Table of ionisation energy, minimum direct gap and electron affinity for films that contain oxygen

This table lists the ionisation energy, minimum direct gap and electron affinity of 6 films that contain oxygen, as calculated with B3LYP in the unnamed code. Before these calculations, all structures were relaxed with PBE.

| crystal | crystal structure | film | ionisation energy (eV) | minimum direct gap (eV) | electron affinity (eV) |
|---|---|---|---|---|---|
| CO2(001) | P4_12_12 | 12.7 Å | 10.70 | 8.07 | 2.76 |
| V2Cd2O7(110) | C2/m | 11.1 Å | 8.42 | 4.50 | 4.02 |
| Zr3HfO8(010) | Immm | 10.4 Å | 8.17 | 4.47 | 3.78 |
| TiO2(001) | Pnma | 18.1 Å | 7.74 | 4.45 | 3.48 |
| HfTiO4(100) | C2/m | 18.3 Å | 6.80 | 4.08 | 2.80 |
| TaAlN2O(010) | Cc | 6.1 Å | 5.86 | 2.63 | 3.26 |

Ranked by ionisation energy, the crystals fall in precisely the same order as when ranked by minimum direct gap.